Calculated densities of states near the Fermi level of crystals of four elements

For 13 crystals of four elements, the densities of states near the Fermi level were obtained from PBE calculations carried out with SIESTA, and the results are collected in the following table. The atomic positions and cell shapes had been optimized beforehand with rev-vdW-DF2. The mean atomic mass is not a result of the calculations but follows directly from the chemical formula.

| crystal | structure | mean atomic mass (u) | DOS within 0.2 eV of the Fermi level (states/eV per atom) |
|---|---|---|---|
| ZnCu2SnO4 | I4mm | 46.90 | 0.33 |
| InCdH2N | P-6m2 | 48.65 | 0.33 |
| SnGeSiC | R3m | 57.86 | 0.21 |
| AlGa3Sb2N2 | Cm | 63.46 | 0.20 |
| VSnSe2S2 | P3m1 | 65.29 | 0.42 |
| CrNiAs2Se6 | C2 | 73.44 | 0.27 |
| MnWSe2S2 | P3m1 | 76.81 | 0.38 |
| MoSn2Se4S2 | P-3m1 | 79.26 | 0.22 |
| VCrTe2Se2 | P-6m2 | 86.01 | 0.85 |
| ReSnSe2S2 | P3m1 | 87.83 | 0.38 |
| SiSnPbC | R3m | 91.50 | 0.28 |
| GaGe2SbTe5 | P3m1 | 108.30 | 0.28 |
| SnPbTeC | R3m | 116.38 | 0.32 |

- The density of states near the Fermi level ranges from 0.20 states/eV per atom for AlGa3Sb2N2 to 0.85 states/eV per atom for VCrTe2Se2.
- Within this set, the density of states near the Fermi level does not follow the mean atomic mass in any recognizable way.
- A mean density of states near the Fermi level of 0.48 states/eV per atom is found for the 3 entries that contain tellurium, against 0.30 states/eV per atom for the rest of the table.